For 9 crystals that contain selenium we calculated the volume per atom and density with r2SCAN in VASP, and the results are gathered in the table below.

```
crystal	volume per atom (Å³)	density (g/cm³)
Sr2Cu2SeSF2 (P4mm)	17.51	5.35
Mg2Zn2SeS3 (P1)	21.84	3.37
BPSe4 (I-4)	23.16	4.27
Ge2TeSe (P4/mmm)	24.49	5.96
Sn8SeS7 (P2/m)	24.80	5.24
Zn3HgTe2Se2 (Cm)	27.17	6.19
NaInSe2 (I-42d)	30.35	4.05
Hg8Te6SeS (Pmm2)	33.53	7.68
Cs2GeSe3 (C2/m)	38.79	4.10
```

The density does not follow the volume per atom in any recognisable pattern across this set. The density of a crystal follows directly from two numbers: the mean atomic mass and the volume per atom. Dividing the first, in u, by the second, in Å³, and multiplying by 1.6605 gives g/cm³. Cs2GeSe3 shows the largest volume per atom in this set, 38.79 Å³, and Sr2Cu2SeSF2 the smallest, 17.51 Å³.